A computational survey of density and lattice parameter a in crystals of space group P-62m that contain phosphorus

Calculated values of the density and lattice parameter a are presented for 8 crystals of space group P-62m that contain phosphorus. The calculations were carried out with MACE 0.3.16 at the MACE-MPA-0 level. Unlike the other columns, the mean atomic mass is determined by the formula and not by calculation.

| crystal | density (g/cm³) | mean atomic mass (u) | a (Å) |
|---|---|---|---|
| NaSrP | 3.059 | 47.2 | 7.685 |
| BaNaP | 3.696 | 63.8 | 7.956 |
| ScRuP | 6.491 | 59.0 | 6.599 |
| MnAgP | 6.524 | 64.6 | 6.783 |
| ZrMoP | 7.571 | 72.7 | 6.889 |
| Hf3P2S3 | 7.595 | 86.7 | 7.023 |
| Co2NiRhP2 | 8.112 | 56.9 | 5.972 |
| CoNiMo2P2 | 8.638 | 61.9 | 5.834 |

On the whole, the data show an inverse tendency, with a smaller lattice parameter a mostly found alongside a higher density. One exception is Hf3P2S3 relative to ScRuP. The density is 7.595 g/cm³ for Hf3P2S3 and 6.491 g/cm³ for ScRuP, but the lattice parameter a of Hf3P2S3, 7.023 Å, is larger than the 6.599 Å of ScRuP.